Crystals of space group C222 that contain gold and their computed density and lattice parameter c

These are my PBE results from Quantum ESPRESSO 7.5 for 7 crystals of space group C222 that contain gold, listing the density and lattice parameter c of each.

```
crystal  density (g/cm³)   c (Å)
NiAuSn8              8.0  6.5636
AuPdSn8              8.2  6.5420
In8CuAu              7.8  6.4741
In8AgAu              7.8  6.5453
CuAuSn8              7.9  6.5262
In8AuPd              8.1  6.5001
In8NiAu              8.0  6.4321
```

In this set, the density and the lattice parameter c don't seem to be connected in any obvious way.